Effective hole mass and effective electron mass for crystals of space group P3m1

Set: 12 crystals of space group P3m1. Quantities: effective hole mass and effective electron mass. Source: LDA calculations in CP2K. Relaxation of the structures preceded these runs and used PBE. The column of mean atomic mass needs no calculation. The formula fixes it.

```
crystal      hole mass (mₑ)  electron mass (mₑ)  mean atomic mass (u)
Zr3Si5C8                0.3               0.854                 31.89
B3P2N                   0.4               0.407                 18.06
Al2GaBN4                0.8               0.334                 23.82
Al7GaN8                 0.8               0.330                 23.17
Al2InBN4                0.7               0.325                 29.45
Al2GaN3                 0.7               0.287                 27.62
GaAlN2                  0.7               0.275                 31.18
ScAl2InN4               0.8               0.274                 33.72
Mg3Zn2CdO6              1.0               0.244                 34.34
Mg8TeSe3S4              0.4               0.202                 42.95
Zn2Cd4Se3S3             0.2               0.059                 76.12
Cd2SeS                  0.2               0.051                 83.96
```

The effective electron mass is largest for Zr3Si5C8 and smallest for Cd2SeS. The two values are 0.854 mₑ and 0.051 mₑ. A higher mean atomic mass usually goes with a smaller effective electron mass in this table. The trend fails for Zr3Si5C8 against Al7GaN8. Mean atomic mass: 31.89 u and 23.17 u. Effective electron mass: 0.854 mₑ and 0.330 mₑ. The effective electron mass of Zr3Si5C8 is larger despite the higher mean atomic mass.